The values of substitution energy and distance to the site's neighbours in this table are calculated, not measured. They come from MACE-MPA-0 runs in MACE for 17 nitrogen-doped crystals.

```
crystal	crystal structure	defect	substitution energy (eV)	mean distance to neighbours (Å)
CdS	zinc blende	N-doped, cell of 32 atoms	2.9	2.22
Zr2HfGeO8	I-4	N-doped, cell of 24 atoms	5.2	2.13
VB2	P6/mmm	N-doped, cell of 24 atoms	1.8	1.70
Zn5CdO6	P3m1	N-doped, cell of 36 atoms	3.9	1.94
ZrSO	P2_13	N-doped, cell of 24 atoms	2.0	2.82
InCu3O2	R-3m	N-doped, cell of 24 atoms	2.5	1.82
MgZn3O4	Pm-3m	N-doped, cell of 32 atoms	4.1	2.10
Zr2CS	P6_3/mmc	N-doped, cell of 32 atoms	-1.2	2.32
C	P6_3/mmc	N-doped, cell of 48 atoms	1.2	1.59
Ba2ZrSnO6	Fm-3m	N-doped, cell of 40 atoms	4.8	2.08
Sr2CuO4	I4/mmm	N-doped, cell of 35 atoms	4.2	1.83
NbAlO4	Pbcn	N-doped, cell of 48 atoms	4.8	2.01
SrS	rock salt	N-doped, cell of 54 atoms	3.8	2.77
AlGaO3	Cm	N-doped, cell of 30 atoms	4.7	1.84
Sr2TiRuO6	P4/mmm	N-doped, cell of 40 atoms	2.3	1.82
RuO2	P4_2/mnm	N-doped, cell of 24 atoms	2.7	1.92
Si4SnC5	Cm	N-doped, cell of 30 atoms	-1.5	1.85
```

The largest distance to the site's neighbours here is 2.82 Å, for N-doped ZrSO. The smallest is 1.59 Å, for N-doped C. The substitution energy and the distance to the site's neighbours show no clear relation in this table. Averaged over the 4 crystals that contain sulfur, the distance to the site's neighbours is 2.53 Å. Averaged over all others, it is 1.89 Å. Each defect is neutral. The pure elements serve as the source and sink of atoms in the energies.